# Calculated maximum atomic spin moment and outward shift of the neighbours of point defects in crystals that contain cobalt

For this exercise we take 13 point defects in crystals that contain cobalt and tabulate their maximum atomic spin moment and outward shift of the neighbours. Every value was calculated with PBEsol, using the unnamed code.

| crystal | crystal structure | defect | max. spin moment of an atom (μB) | mean outward shift of neighbours (Å) |
|---|---|---|---|---|
| Fe4Co3Pd | Im-3m | Fe vacancy, cell of 31 atoms | 2.811 | -0.06 |
| FeCoNi6 | P4/mmm | Ni vacancy (next to 4 Co and 8 Ni), cell of 31 atoms | 2.801 | -0.03 |
| GaFe3Co4 | P4/mmm | Ga-on-Co antisite, cell of 32 atoms | 2.766 | 0.03 |
| Mn2Co2N | Cmmm | Co vacancy, cell of 24 atoms | 2.205 | -0.03 |
| FeCoB | Ima2 | Co-on-Fe antisite, +1.5% biaxial strain in the (001) plane, cell of 24 atoms | 1.959 | 0.00 |
| CoPtSi2 | Pmn2_1 | Co-on-Si antisite (site 1 of 2), cell of 32 atoms | 1.837 | 0.01 |
| Co5Pd | Cm | Co vacancy (site 4 of 5), cell of 35 atoms | 1.825 | -0.01 |
| Co3Ag3Sb2 | P4mm | Ag vacancy (next to 6 Ag, 2 Co and 4 Sb), cell of 31 atoms | 1.714 | -0.06 |
| AlCoNiCu | I-4m2 | Co-on-Al antisite, cell of 32 atoms | 1.554 | -0.03 |
| Nb2Co9W | R3m | Nb vacancy (site 2 of 2), cell of 35 atoms | 1.100 | -0.09 |
| NbAlCo2 | Heusler | Al-on-Nb antisite, cell of 32 atoms | 0.979 | -0.01 |
| HfTiCo2Sb2 | R3m | Hf-on-Sb antisite (4-fold site), cell of 24 atoms | 0.086 | -0.04 |
| Ga3Co2Ir | P4/mmm | Ga vacancy (next to 8 Co and 6 Ga), cell of 23 atoms | 0.000 | -0.01 |

Setting the outward shift of the neighbours against the maximum atomic spin moment, we find no consistent pattern in these crystals. Of all the crystals listed, the Ga-on-Co antisite in GaFe3Co4 has the largest outward shift of the neighbours (0.03 Å) and the Nb vacancy in Nb2Co9W the smallest (-0.09 Å).